For 6 crystals of space group P4mm that contain oxygen I calculated volume per atom, minimum direct gap and density with PBEsol. The runs were done in CP2K 2026.2, and the results are in the table. The mean atomic mass is not a calculated result. It follows directly from the formula.

| crystal | mean atomic mass (u) | volume per atom (Å³) | minimum direct gap (eV) | density (g/cm³) |
|---|---|---|---|---|
| ZrHfPb2O6 | 78.01 | 14.4 | 2.478 | 9.027 |
| KTaSO2 | 56.82 | 18.0 | 2.228 | 5.238 |
| ZrSnO3 | 51.59 | 14.5 | 1.979 | 5.902 |
| KNbSO2 | 39.21 | 18.3 | 1.564 | 3.562 |
| CaTi2SnO6 | 35.05 | 12.2 | 2.644 | 4.775 |
| KVSO2 | 30.82 | 16.7 | 0.726 | 3.071 |

Density ranges from 3.071 g/cm³ for KVSO2 to 9.027 g/cm³ for ZrHfPb2O6. Sorting by mean atomic mass roughly sorts by density as well, with a higher mean atomic mass usually meaning a higher density.

KTaSO2 and ZrSnO3 do not fit the tendency. The mean atomic mass of KTaSO2 is higher (56.82 u against 51.59 u), while its density is lower (5.238 g/cm³ against 5.902 g/cm³). KTaSO2 is less dense than ZrSnO3 because its atoms take up more room, 18.0 Å³ against 14.5 Å³. Its atoms are heavier, but density is mean atomic mass over volume per atom, and here the volume ratio is the bigger factor.